With r2SCAN in GPAW 26.7.0, we calculate the band gaps of 18 crystals that contain gallium and list them below. All structures here are relaxed beforehand with PBEsol. The column of mean atomic mass needs no calculation. We read it off the formula.

| crystal | structure | band gap (eV) | mean atomic mass (u) |
|---|---|---|---|
| Zr3Nb3Ga2 | Pmm2 | 0.000 | 86 |
| Li4GaAu2As | R3m | 0.000 | 71 |
| ScGaN2 | P4/mmm | 0.000 | 36 |
| Ga2InAsN2 | P3m1 | 0.000 | 60 |
| GaIn3Sb2As2 | Pmm2 | 0.000 | 101 |
| GaTlTeSe | Fmmm | 0.589 | 120 |
| Ga3In3Sb2P4 | Cm | 0.615 | 77 |
| Ga5InAs6 | Cm | 0.743 | 76 |
| Al3GaSb4 | I-42m | 1.169 | 80 |
| ScGaAsP | P3m1 | 1.323 | 55 |
| AlGa5As4P2 | R3 | 1.341 | 61 |
| Ga3AsP2 | Imm2 | 1.787 | 58 |
| GaP | wurtzite | 1.807 | 50 |
| LuGa2InO6 | P-3m1 | 2.260 | 53 |
| ScGaN2 | P-4m2 | 2.432 | 36 |
| ScGa2InO6 | P-3m1 | 2.773 | 40 |
| YGaO3 | R-3c | 4.824 | 41 |
| AlGaO3 | R-3 | 4.866 | 29 |

Splitting the table, we find a mean band gap of 3.681 eV among the 4 crystals that contain oxygen and 0.843 eV among the remaining ones. The mean atomic mass and the band gap mostly move in opposite directions in this table. Compare AlGa5As4P2 and ScGaN2 (P4/mmm). The mean atomic mass of AlGa5As4P2 is higher, 61 u against 36 u, but its band gap is larger: 1.341 eV against 0.000 eV.